For 10 crystals that contain hafnium, the elastic constant C11, minimum optical phonon frequency and Debye temperature were calculated with PET-OMat-S in UPET 0.3.1 and are given below.

```
crystal,structure,C11 (GPa),min. optical phonon at Γ (cm⁻¹),elastic Debye temperature (K)
HfTaC2,P4/mmm,516,159,546.9
ZrHfCrN3,I4mm,422,128,558.5
Hf2VMn4W,R-3m,287,121,347.6
HfN,NiAs type,460,121,473.7
HfTaVC2,R3m,407,105,480.3
BaHfTi2O6,R3,249,95,405.5
HfTaCrN3,P3m1,440,87,481.0
Hf6Ga2W,P-62m,158,55,212.1
Hf5GeN8,R-3m,349,50,379.8
Hf3Si3N8,P-6,209,-108,366.5
```

ZrHfCrN3 marks the upper end of the Debye temperature range with 558.5 K, and Hf6Ga2W the lower end with 212.1 K. Across the table, elastic constant C11 and Debye temperature largely rise together. HfN has a higher elastic constant C11 than ZrHfCrN3, 460 GPa against 422 GPa, but a lower Debye temperature, 473.7 K against 558.5 K. This runs against the trend. Of the entries, 3 contain tantalum. Their mean Debye temperature is 502.7 K, compared with 392.0 K for the remainder. Phonon table: negative frequencies are imaginary and show that the structure is not stable in this form.